For 12 films with (11-20) faces, the following table gives the mean nearest-neighbour distance and surface energy as calculated with PET-MAD-S 1.6 in UPET 0.3.1.

```
crystal,crystal structure,film,mean nearest-neighbour distance (Å),surface energy (J/m²)
NbN(11-20),WC type,5.9 Å,2.11,3.232
Ta2CN(11-20),P3m1,8.1 Å,2.02,1.882
Zr2TaSiC4(11-20),P3m1,6.8 Å,1.99,1.780
TaInS2(11-20),P-6m2,10.0 Å,2.53,1.022
Si6GeC(11-20),P3m1,5.5 Å,2.16,1.020
Si2GeC(11-20),R3m,8.5 Å,2.06,0.605
Ge2Sn3C(11-20),P3m1,4.1 Å,2.36,0.555
In3Sb2P(11-20),P3m1,6.8 Å,2.68,0.501
Zn3BeSeS3(11-20),R3m,3.8 Å,2.18,0.362
ZnTe(11-20),wurtzite,6.4 Å,2.59,0.336
GeSn4Te5(11-20),R-3m,8.8 Å,2.92,0.205
ZnCdAsI(11-20),R3m,4.4 Å,2.46,0.192
```

The mean nearest-neighbour distance ranges from 1.99 Å for Zr2TaSiC4(11-20) to 2.92 Å for GeSn4Te5(11-20). On the whole, the mean nearest-neighbour distance falls as the surface energy rises, with some exceptions.

TaInS2(11-20) and Zn3BeSeS3(11-20) go against this tendency: TaInS2(11-20) has the higher surface energy (1.022 J/m² against 0.362 J/m²), yet its mean nearest-neighbour distance is larger (2.53 Å against 2.18 Å). The same happens for In3Sb2P(11-20) and ZnCdAsI(11-20). Here In3Sb2P(11-20) has the higher surface energy of the two, 0.501 J/m² against 0.192 J/m² for ZnCdAsI(11-20), and yet its mean nearest-neighbour distance is larger, at 2.68 Å compared with 2.46 Å.